### Phosphorus-doped crystals: distance to the site's neighbours, maximum gap near the Fermi level, change in volume per atom and substitution energy

The table lists 7 phosphorus-doped crystals with their distance to the site's neighbours, maximum gap near the Fermi level, change in volume per atom and substitution energy. We calculate all values with PBE+D3(BJ) in the unnamed plane-wave code.

| crystal | crystal structure | defect | mean distance to neighbours (Å) | max. gap near the Fermi level (eV) | change in volume (%) | substitution energy (eV) |
|---|---|---|---|---|---|---|
| WMoS4 | P-3m1 | P-doped, cell of 48 atoms | 2.41 | 0.318 | -0.54 | 1.828 |
| W4SeS7 | P3m1 | P-doped, cell of 48 atoms | 2.41 | 0.551 | -0.77 | 1.216 |
| W2SeS3 | P3m1 | P-doped, cell of 24 atoms | 2.43 | 0.633 | -0.81 | 1.711 |
| ZrSeS | C2/m | P-doped, cell of 36 atoms | 2.55 | 0.289 | -1.01 | 2.478 |
| WMo3S8 | Pmm2 | P-doped, cell of 24 atoms | 2.42 | 0.431 | -1.08 | 1.793 |
| WMoSe2S2 | P3m1 | P-doped, −1.5% biaxial strain in the (0001) plane, cell of 24 atoms | 2.39 | 0.450 | -1.54 | 1.740 |
| MoSe2 | R3m | P-doped, −0.75% biaxial strain in the (0001) plane, cell of 36 atoms | 2.42 | 0.586 | -1.99 | 1.159 |

As a rule, a higher substitution energy comes with a smaller maximum gap near the Fermi level. The rule is a tendency, not a law. An exception is P-doped W2SeS3 against P-doped W4SeS7: P-doped W2SeS3 has the higher substitution energy of the two (1.711 eV against 1.216 eV), yet its maximum gap near the Fermi level of 0.633 eV is larger than that of P-doped W4SeS7 (0.551 eV). P-doped W2SeS3 has the largest maximum gap near the Fermi level in the table, at 0.633 eV. P-doped ZrSeS has the smallest, at 0.289 eV. P-doped W2SeS3 and P-doped WMoSe2S2 have nearly the same substitution energy, 1.711 eV and 1.740 eV. Their maximum gap near the Fermi level differs clearly: 0.633 eV against 0.450 eV. The defects have no charge, and their energies assume exchange of atoms with the pure elements.